### Shortest interatomic distance and band gap of crystals that contain silver

Calculations with PBEsol in the unnamed plane-wave code gave the shortest interatomic distance and band gap listed here for 13 crystals that contain silver.

| crystal | structure | shortest distance (Å) | band gap (eV) |
|---|---|---|---|
| ScAg | CsCl type | 2.93 | 0.0 |
| Ag2O | Pn-3m | 2.04 | 0.0 |
| NiAgO2 | P6_3/mmc | 1.93 | 0.0 |
| ZnAg | CsCl type | 2.70 | 0.0 |
| AgInTe2 | chalcopyrite | 2.75 | 0.1 |
| AgI | rock salt | 2.99 | 0.4 |
| AgGaS2 | chalcopyrite | 2.29 | 0.9 |
| Ag2S | Cmcm | 2.39 | 0.9 |
| FeAgO2 | R-3m | 2.04 | 1.1 |
| AgRhS2O8 | C2/m | 1.45 | 1.1 |
| AgI | zinc blende | 2.79 | 1.2 |
| LuAgSe2 | R-3m | 2.80 | 1.5 |
| TaAgO3 | cubic perovskite | 1.98 | 1.6 |

Sorting the crystals by band gap reveals no clear pattern in the shortest interatomic distance.